Calculated formation energy, lattice parameter c, mean nearest-neighbour distance and lattice parameter b of crystals of space group C222

Table 1 lists the formation energy, lattice parameter c, mean nearest-neighbour distance and lattice parameter b of 8 crystals of space group C222, calculated at the optB86b-vdW level with VASP 6.6.1.

| crystal | formation energy (eV/atom) | c (Å) | mean nearest-neighbour distance (Å) | b (Å) |
|---|---|---|---|---|
| Y2Sc5AlN8 | -1.8883 | 6.477 | 2.23 | 9.081 |
| Ti3NbSi8 | -0.5662 | 4.811 | 2.54 | 8.575 |
| Ti3TaSi8 | -0.5463 | 4.809 | 2.54 | 8.571 |
| Ti3VSi8 | -0.5375 | 4.746 | 2.51 | 8.484 |
| HfW2Si6 | -0.3303 | 6.541 | 2.56 | 8.180 |
| CoAuSn8 | -0.1209 | 6.419 | 2.71 | 11.503 |
| CoCuSn8 | -0.0642 | 6.292 | 2.70 | 11.545 |
| CoAgSn8 | -0.0631 | 6.424 | 2.71 | 11.521 |

Crystals with a higher formation energy tend to have a larger mean nearest-neighbour distance as well. For Ti3VSi8 and Ti3NbSi8, the trend does not hold: the formation energy is -0.5375 eV/atom for Ti3VSi8 and -0.5662 eV/atom for Ti3NbSi8, whereas the mean nearest-neighbour distance is 2.51 Å and 2.54 Å, respectively, so the mean nearest-neighbour distance of Ti3VSi8 is smaller.